Below are the outward shift of the neighbours, defect formation energy and maximum shift of a host atom of 6 point defects in crystals that contain germanium. All values were calculated at the MACE-MPA-0 level with MACE.

```
crystal   crystal structure                                             defect  mean outward shift of neighbours (Å)  defect formation energy (eV)  max. shift of a host atom (Å)
Cu3Ge                 P-6m2                Cu-on-Ge antisite, cell of 36 atoms                                 −0.05                          −0.3                           0.09
SiGe3                 P-4m2                Ge-on-Si antisite, cell of 32 atoms                                  0.05                           0.0                           0.05
Si9Ge                 I-4m2                       Ge vacancy, cell of 49 atoms                                 −0.32                           2.5                           0.33
SiGe                     Cm         Ge vacancy (site 4 of 4), cell of 31 atoms                                 −0.26                           2.5                           0.37
Pt4Si3Ge                 Pm  Si-on-Pt antisite (site 4 of 4), cell of 32 atoms                                 −0.02                           2.6                           0.25
SiGe3O8                Immm          O vacancy (site 3 of 3), cell of 35 atoms                                  0.05                           4.6                           0.10
```

- The maximum shift of a host atom ranges from 0.05 Å for the Ge-on-Si antisite in SiGe3 to 0.37 Å for the Ge vacancy in SiGe.
- There is a general tendency for the maximum shift of a host atom to be smaller in crystals whose outward shift of the neighbours is larger, with some departures.
- An exception is the Ge vacancy in SiGe: its outward shift of the neighbours (−0.26 Å) is larger than that of the Ge vacancy in Si9Ge (−0.32 Å), yet its maximum shift of a host atom (0.37 Å) is larger than that of the Ge vacancy in Si9Ge (0.33 Å).

The defects are neutral, and their energies refer to atoms exchanged with the pure elements.